# Effective electron mass and minimum direct gap for a set of crystals that contain germanium

The following values of the effective electron mass and minimum direct gap refer to 8 crystals that contain germanium and were obtained from optB88-vdW calculations performed with VASP. The calculations start from structures that had already been relaxed at the PBEsol level. Unlike the other columns, the mean atomic mass is obtained from the formula alone and not from the calculations.

| crystal | mean atomic mass (u) | electron mass (mₑ) | minimum direct gap (eV) |
|---|---|---|---|
| SiGe3O8 (C2) | 31 | 0.5 | 3.8 |
| SiGe5N8 (I-4) | 36 | 0.3 | 2.4 |
| Ge5Te2Se2S (Cm) | 81 | 0.1 | 0.4 |
| Al2SiGeO7 (Cm) | 24 | 0.5 | 3.8 |
| Sc2SiGeO7 (Cm) | 28 | 2.3 | 4.6 |
| Si2GeO6 (C222) | 25 | 0.5 | 4.5 |
| Ga2SiGeO7 (Cm) | 32 | 0.3 | 2.8 |
| SiGe3O8 (C2/m) | 31 | 0.3 | 2.2 |

Crystals with a larger effective electron mass tend, on the whole, to have a larger minimum direct gap as well. Among the crystals listed, Sc2SiGeO7 has the largest minimum direct gap, at 4.6 eV, and Ge5Te2Se2S the smallest, at 0.4 eV.